We calculate the maximum shift of a host atom and maximum atomic spin moment of 6 point defects in crystals that contain aluminium with r2SCAN, running VASP 6.6.1, and collect the results in this table.

```
crystal	crystal structure	defect	max. shift of a host atom (Å)	max. spin moment of an atom (μB)
Al2GaInN4	Pm	Al vacancy (site 2 of 2), cell of 31 atoms	0.347	0.5
Al3GaAs2P2	Pm	Ga vacancy, cell of 31 atoms	0.090	0.3
AlInO3	R3c	In vacancy, cell of 39 atoms	0.191	0.6
Al2GaIn3N6	Cm	N interstitial, cell of 25 atoms	0.654	0.4
AlInAsP	Pm	P vacancy (site 1 of 3), cell of 23 atoms	0.776	0.1
ZnAlGaO4	Imma	Zn-on-Al antisite, cell of 28 atoms	0.128	0.1
```

In these data, the maximum atomic spin moment does not follow the maximum shift of a host atom in any clear way. The P vacancy in AlInAsP has the largest maximum shift of a host atom in the table, at 0.776 Å, and the Ga vacancy in Al3GaAs2P2 has the smallest, at 0.090 Å.